### Calculated formation energy, band gap and mean nearest-neighbour distance of crystals that contain oxygen

For 12 crystals that contain oxygen, the formation energy, band gap and mean nearest-neighbour distance were calculated with PBE+D3(BJ), using VASP, and are collected in the table. Measured band gaps are usually larger than those calculated with PBE+D3(BJ).

| crystal | structure | formation energy (eV/atom) | band gap (eV) | mean nearest-neighbour distance (Å) |
|---|---|---|---|---|
| ZrNbGe2O8 | Pmm2 | -2.18 | 0.0 | 1.949 |
| ZnO | P4/nmm | -1.02 | 0.0 | 2.015 |
| Ca3NbAsO7 | I4mm | -2.53 | 0.0 | 2.046 |
| AgAsO2 | P4mm | -0.44 | 0.0 | 2.082 |
| PtO2 | CdI2 type | -0.46 | 1.3 | 2.045 |
| Sb2O3 | P2_1/c | -1.36 | 2.5 | 2.004 |
| NbSbO4 | Pmn2_1 | -2.08 | 2.6 | 1.917 |
| SbAsO3 | P2_1/c | -1.31 | 3.2 | 1.858 |
| CaH2O2 | P-3m1 | -1.96 | 4.3 | 1.252 |
| SrH4O3 | Pmc2_1 | -1.62 | 4.5 | 1.196 |
| BeO | zinc blende | -2.79 | 6.9 | 1.645 |
| BeO | P4_2/mnm | -2.77 | 7.3 | 1.615 |

The 3 crystals that contain niobium have a mean band gap of 0.9 eV, against 3.3 eV for the remaining crystals. Crystals with a larger mean nearest-neighbour distance mostly have a smaller band gap. One exception is given by PtO2 and ZrNbGe2O8, with values of mean nearest-neighbour distance of 2.045 Å and 1.949 Å and values of band gap of 1.3 eV and 0.0 eV. Here the crystal with the larger mean nearest-neighbour distance, PtO2, has the larger band gap. A further exception is given by BeO (zinc blende) and CaH2O2: the mean nearest-neighbour distance of BeO (zinc blende) is larger (1.645 Å against 1.252 Å), yet its band gap is larger (6.9 eV against 4.3 eV).